For 13 crystals with the half-Heusler structure that contain silicon, we calculated the minimum optical phonon frequency, Poisson's ratio, Young's modulus and lattice parameter a. The calculations used PET-OMat-S and were carried out in UPET 0.3.1.

```
crystal  min. optical phonon at Γ (cm⁻¹)  Poisson's ratio  Young's modulus (GPa)  a (Å)
HfNiSi                               242           0.2533                    236  5.769
BaSrSi                                97           0.2774                     31  7.839
VNiSi                                281           0.3011                    189  5.470
HfPtSi                               178           0.3165                    196  6.093
HfCoSi                               200           0.3263                    150  5.782
PtIrSi                               175           0.3322                    226  5.681
RuMoSi                               233           0.3387                    209  5.805
TaNiSi                               229           0.3507                    176  5.657
NbNiSi                               246           0.3560                    156  5.674
RuWSi                                212           0.3633                    194  5.827
CoRuSi                               234           0.4126                     87  5.497
GaCuSi                               112           0.4278                     36  5.793
CoNiSi                               233           0.4417                     56  5.359
```

At the top of the minimum optical phonon frequency scale sits VNiSi, with 281 cm⁻¹. At the bottom sits BaSrSi, with 97 cm⁻¹. In most cases, the crystals with the higher minimum optical phonon frequency show the smaller lattice parameter a. RuMoSi and PtIrSi break the pattern. The minimum optical phonon frequency of RuMoSi, 233 cm⁻¹, is higher than the 175 cm⁻¹ of PtIrSi. Even so, its lattice parameter a is larger: 5.805 Å against 5.681 Å. In VNiSi 281 cm⁻¹, NbNiSi 246 cm⁻¹, TaNiSi 229 cm⁻¹, a single element moves down its group. The minimum optical phonon frequency drops steadily along the way. Among the crystals, 5 contain nickel. Their mean minimum optical phonon frequency is 246 cm⁻¹, compared with 180 cm⁻¹ for the others.